## The formation energy and mean nearest-neighbour distance of crystals that contain tungsten

For 11 crystals that contain tungsten, we calculated the formation energy and mean nearest-neighbour distance with optB88-vdW, using CP2K 2026.2, and gathered the results in the table.

| crystal | structure | formation energy (eV/atom) | mean nearest-neighbour distance (Å) |
|---|---|---|---|
| TaNbW2S8 | P1 | −1.1989 | 2.4363 |
| WMoS4 | Cm | −1.1012 | 2.4186 |
| TaReW2S8 | P2/m | −0.8074 | 2.4375 |
| HfWCN | P4/mmm | −0.7762 | 2.1869 |
| Ti6V3WSi6 | P312 | −0.6198 | 2.5328 |
| NbW3Se8 | Pmm2 | −0.6129 | 2.5704 |
| Ti3W2Si3 | P6_3/mcm | −0.4673 | 2.5482 |
| WMoTe2Se2 | P3m1 | −0.3016 | 2.6410 |
| ReW3Te6Se2 | Pm | −0.0680 | 2.7017 |
| ScHfV2W2 | Imm2 | 0.0015 | 2.7805 |
| W3Mo4 | R-3m | 0.3781 | 2.7104 |

- Of all the crystals here, ScHfV2W2 has the largest mean nearest-neighbour distance (2.7805 Å) and HfWCN the smallest (2.1869 Å).
- Here formation energy and mean nearest-neighbour distance go hand in hand. Where the formation energy is higher, the mean nearest-neighbour distance is usually larger too.
- Not every crystal fits. HfWCN has a formation energy of −0.7762 eV/atom and TaNbW2S8 one of −1.1989 eV/atom, so the formation energy of HfWCN is higher. Yet the mean nearest-neighbour distance of HfWCN is smaller: 2.1869 Å against 2.4363 Å.